## Worked example: formation energy, Poisson's ratio and Young's modulus of crystals that contain germanium

Here we look at 15 crystals that contain germanium. For each one, the formation energy, Poisson's ratio and Young's modulus were calculated with rVV10, using the unnamed code.

```
crystal            formation energy (eV/atom)  Poisson's ratio  Young's modulus (GPa)
Ge4Se3S (R3m)                           -0.31            0.259                   55.6
GeSb2Te2Se2 (R3m)                       -0.18            0.260                   55.5
Si3GeS8 (I-42m)                         -0.63            0.272                   49.9
GeSeS (P2/m)                            -0.18            0.295                   47.4
SiGe3S8 (I-42m)                         -0.48            0.282                   46.0
Cr2SiGeTe6 (R3)                         -0.11            0.269                   44.1
Ge4Te3Se (R-3m)                         -0.13            0.240                   42.8
Ge2SeS (P2_1/m)                         -0.34            0.265                   42.4
In2Ge2Te5 (P-3m1)                       -0.17            0.306                   39.5
GeSnSe2 (Pmn2_1)                        -0.36            0.276                   38.3
Ge3Sn5Te4 (Cm)                           0.02            0.306                   37.7
InGeTe3 (R-3)                           -0.16            0.299                   33.0
GeSnF4 (P2_1)                           -2.33            0.271                   29.8
Ge2TeSe (Pmc2_1)                        -0.15            0.315                   27.5
HgGe2Br6 (P-3m1)                        -0.81            0.326                   22.6
```

The highest Young's modulus in this table is that of Ge4Se3S, 55.6 GPa, while the lowest is that of HgGe2Br6, 22.6 GPa. Broadly speaking, where the Poisson's ratio is higher, the Young's modulus is lower.

Not every pair follows this. The Young's modulus of Si3GeS8 (49.9 GPa) is higher than that of Ge4Te3Se (42.8 GPa), even though Si3GeS8 has a higher Poisson's ratio, 0.272 against 0.240. Splitting the table in two is useful here: the 5 crystals that contain sulfur average 48.3 GPa in Young's modulus, and the others average 37.1 GPa. Although Cr2SiGeTe6 and GeSnF4 are almost level in Poisson's ratio (0.269 against 0.271), the Young's modulus of Cr2SiGeTe6 is 44.1 GPa and that of GeSnF4 is 29.8 GPa.